### Calculated elastic constant C12 and Young's modulus of crystals that contain calcium

Each row gives elastic constant C12 and Young's modulus for one of 9 crystals that contain calcium. The values come from SevenNet-0+D3(BJ) calculations in SevenNet 0.13.0.

```
crystal      structure  C12 (GPa)  Young's modulus (GPa)
CaWS4           I4_1/a      34.82                   29.9
CaZrI2O2          P4mm      34.93                   58.0
Ca4SbAsO          I4mm      36.52                   60.6
Ca2HN            P-3m1      38.45                   77.3
CaInAs            P3m1      40.04                   48.6
Ca2NCl           P-3m1      48.38                   74.3
Ca2NF            P-3m1      52.62                   60.3
SrCaHf2O6       P4/mmm      81.04                  226.9
Ca3Ga2Cl2O5     I4/mmm     122.19                   97.6
```

- In most cases, the crystal with the higher Young's modulus also has the higher elastic constant C12.
- Ca2HN and Ca2NF go against this tendency. Ca2HN has the higher Young's modulus of the two (77.3 GPa against 60.3 GPa). Yet its elastic constant C12 is lower: 38.45 GPa against 52.62 GPa.
- The same happens for Ca4SbAsO and CaInAs. Of the two, Ca4SbAsO has the higher Young's modulus (60.6 GPa vs. 48.6 GPa). Its elastic constant C12 is still lower (36.52 GPa vs. 40.04 GPa).
- Ca3Ga2Cl2O5 has the highest elastic constant C12 in the table, at 122.19 GPa. CaWS4 has the lowest, at 34.82 GPa.
- The 4 crystals that contain oxygen have a mean elastic constant C12 of 68.67 GPa. The others have a mean of 42.86 GPa.